Below are 6 crystals of space group I4_1md with their Fermi velocity and elastic constant C13, as calculated in GPAW 26.7.0 with PBEsol. The mean atomic mass is not a calculated result. It follows directly from the formula.

\begin{tabular}{lrrr}
\hline
crystal & mean atomic mass (u) & mean Fermi velocity (×10⁵ m/s) & C13 (GPa) \\
\hline
VS & 41.5 & 2.775 & 111 \\
NbS & 62.5 & 4.698 & 136 \\
MoAs & 85.4 & 3.435 & 151 \\
TaS & 106.5 & 5.242 & 156 \\
WP & 107.4 & 4.807 & 188 \\
WAs & 129.4 & 4.111 & 172 \\
\hline
\end{tabular}

There is a rough trend that the mean atomic mass is higher where the elastic constant C13 is higher. WP and WAs do not follow this. The elastic constant C13 of WP is higher (188 GPa versus 172 GPa), but its mean atomic mass of 107.4 u is lower than the 129.4 u of WAs.